Density, formation energy and mean nearest-neighbour distance of crystals that contain zirconium

This table lists the density, formation energy and mean nearest-neighbour distance of 12 crystals that contain zirconium, which I calculated with MACE-MPA-0 in MACE. Unlike the other columns, the mean atomic mass needs no calculation beyond the formula.

| crystal | density (g/cm³) | formation energy (eV/atom) | mean nearest-neighbour distance (Å) | mean atomic mass (u) |
|---|---|---|---|---|
| Ba2SrZr2SnO9 (P3m1) | 5.996 | −3.04 | 2.259 | 53.8 |
| ZrTiO4 (Pmn2_1) | 2.875 | −3.30 | 1.908 | 33.8 |
| ZrAl (Cmcm) | 5.090 | −0.47 | 2.744 | 59.1 |
| SrZrPI (R3m) | 5.141 | −1.07 | 2.846 | 84.2 |
| ZrTiCd2O6 (P4/mmm) | 5.809 | −2.22 | 2.117 | 46.0 |
| Zr2Ir (I4/mcm) | 10.151 | −0.66 | 2.828 | 124.9 |
| BaNaZrBiO6 (P4/nmm) | 6.100 | −2.31 | 2.266 | 55.7 |
| ZrTa2CN2 (Pm) | 11.123 | −0.86 | 2.101 | 82.2 |
| Zr2V3Fe (R-3m) | 6.754 | −0.11 | 2.715 | 65.2 |
| ZrW3Si5 (Cm) | 9.647 | −0.23 | 2.575 | 87.0 |
| Zr3HfO8 (Amm2) | 6.889 | −3.54 | 2.079 | 48.3 |
| Zr3TiO8 (Pmmm) | 5.681 | −3.30 | 2.164 | 37.5 |

Of all the crystals here, Zr2V3Fe has the highest formation energy (−0.11 eV/atom) and Zr3HfO8 the lowest formation energy (−3.54 eV/atom). On the whole, a higher formation energy goes with a higher mean atomic mass in this table. Against this tendency, the mean atomic mass of ZrAl (59.1 u) is lower than that of SrZrPI (84.2 u), although ZrAl has a higher formation energy (−0.47 eV/atom against −1.07 eV/atom).